# Crystals of space group R-3m that contain sulfur: net spin moment per atom and density

Using VASP 6.6.1 with PBE, we calculated the net spin moment per atom and density for 10 crystals of space group R-3m that contain sulfur. The table shows what came out.

```
crystal     net moment per atom (μB)  density (g/cm³)
VS                             0.000             4.46
Ni2SO                          0.000             6.16
VSn3S8                         0.083             3.93
Ti3NiCu2S8                     0.109             3.94
Mn3Co3S8                       0.430             4.57
Ta3Fe3S8                       0.569             6.43
NaCrS2                         0.750             3.20
LiDyS2                         1.250             4.75
NaDyS2                         1.250             4.50
KDyS2                          1.250             4.19
```

Taking only the 3 crystals that contain dysprosium, we get a mean net spin moment per atom of 1.250 μB. The other crystals give 0.277 μB. The density does not follow the net spin moment per atom in any obvious direction for this set.